## Volume per atom, maximum atomic spin moment and formation energy of crystals that contain vanadium

Table entries give the volume per atom, maximum atomic spin moment and formation energy for 11 crystals that contain vanadium. These values come from PBE calculations carried out in VASP. The mean atomic mass requires no calculation of the crystal. It is fixed by the composition.

```
crystal              mean atomic mass (u)  volume per atom (Å³)  max. spin moment of an atom (μB)  formation energy (eV/atom)
ZrHf2VO8 (Pmm2)                     52.26                  10.9                               1.1                       -3.10
NbV3In2B (Fd-3m)                    69.45                  15.8                               0.0                        0.24
TiTa2VO8 (Imm2)                     49.06                  11.4                               2.0                       -2.76
V2Zn3Fe (P6_3/mmc)                  58.98                  13.6                               1.9                        0.13
VCu7As4 (C2/c)                      66.29                  15.7                               0.0                       -0.03
La6V23C (Fm-3m)                     67.24                  17.1                               0.0                        0.33
V2AsP7 (Cc)                         39.36                  16.4                               1.0                       -0.31
V6Cu6B (Fd-3m)                      53.67                  12.5                               0.0                        0.12
V4Cu9Ru3 (P-6m2)                    67.43                  13.1                               2.1                        0.07
Ba3V3Tl2 (P6_3/mmc)                121.70                  32.0                               0.0                        0.36
VWO5 (Pmm2)                         44.97                  12.9                               0.6                       -2.20
```

- The volume per atom and the formation energy tend to increase together.
- The tendency does not hold for V2AsP7 and V2Zn3Fe: V2AsP7 has the larger volume per atom, 16.4 Å³ against 13.6 Å³, but a lower formation energy, -0.31 eV/atom against 0.13 eV/atom.
- The volume per atom ranges from 10.9 Å³ for ZrHf2VO8 to 32.0 Å³ for Ba3V3Tl2.

The volumes obtained with PBE usually exceed measured ones slightly. The densities it gives are therefore slightly low.